The following table summarizes calculated density, lattice parameter b and lattice parameter c for 6 crystals of space group P2/c. The calculations employed PET-MAD-S 1.6+D3(BJ) as implemented in UPET.

```
crystal,density (g/cm³),b (Å),c (Å)
TiCl4,2.5,7.190,5.940
ZrCl4,2.8,7.340,6.247
HfCl4,3.9,7.326,6.224
ZrBr4,4.3,7.736,6.568
HfI4,5.7,8.325,7.054
ScTaO4,7.0,5.647,5.091
```

Among the crystals considered, HfI4 has the largest lattice parameter c (7.054 Å), while ScTaO4 has the smallest (5.091 Å). The ranking by lattice parameter c coincides completely with the ranking by lattice parameter b. In the series TiCl4 5.940 Å, ZrCl4 6.247 Å, HfCl4 6.224 Å, where a single element is replaced by the next member of its group, the lattice parameter c does not change monotonically.